### Table of volume per atom, transverse speed of sound, longitudinal speed of sound and Poisson's ratio, crystals that contain lithium

Set: 17 crystals that contain lithium. Quantities: volume per atom, transverse speed of sound, longitudinal speed of sound and Poisson's ratio. Source: MACE-MPA-0 calculations in MACE.

| crystal | structure | volume per atom (Å³) | transverse speed of sound (km/s) | longitudinal speed of sound (km/s) | Poisson's ratio |
|---|---|---|---|---|---|
| LiZn2O3 | C2/c | 9.603 | 3.13 | 5.9 | 0.307 |
| Li4FeCuO4 | P2/m | 10.034 | 3.49 | 6.2 | 0.265 |
| LiMg6InO8 | P4/mmm | 10.117 | 4.92 | 8.3 | 0.229 |
| Li4GeO4 | P-1 | 10.321 | 3.89 | 6.7 | 0.249 |
| NaLiNb2O6 | Cmmm | 12.146 | 4.63 | 7.7 | 0.222 |
| LiCuO | Cmme | 12.991 | 1.99 | 5.0 | 0.404 |
| NaLiLa2Sn4O12 | Pm | 13.138 | 3.43 | 6.1 | 0.263 |
| LiFePt2 | P4/mmm | 13.782 | 2.14 | 4.2 | 0.327 |
| Li5ZrAs2N | P4/mmm | 15.150 | 3.40 | 5.8 | 0.238 |
| Li2PbAsN | P4/mmm | 16.297 | 2.07 | 3.9 | 0.301 |
| Li8SeS3 | Pm-3m | 16.347 | 3.92 | 6.2 | 0.172 |
| Cs4NaLi3Si2O8 | P1 | 17.505 | 1.97 | 3.7 | 0.302 |
| Li2Mg3Au | P-3m1 | 18.182 | 2.39 | 4.2 | 0.253 |
| Li4Mg4As3P | P-43m | 19.525 | 3.59 | 6.2 | 0.244 |
| LiHgAs3O6 | R3 | 19.711 | 1.44 | 2.9 | 0.339 |
| Li5TaSe5 | C2/m | 21.337 | 1.93 | 3.5 | 0.289 |
| Li2Te | antifluorite | 23.048 | 2.47 | 4.0 | 0.178 |

The longitudinal speed of sound spans from 2.9 km/s for LiHgAs3O6 to 8.3 km/s for LiMg6InO8. A higher transverse speed of sound usually goes with a higher longitudinal speed of sound in this table. Compare Li2Te and LiCuO. Li2Te has the higher transverse speed of sound, 2.47 km/s against 1.99 km/s. Its longitudinal speed of sound, 4.0 km/s, is still lower than the 5.0 km/s of LiCuO.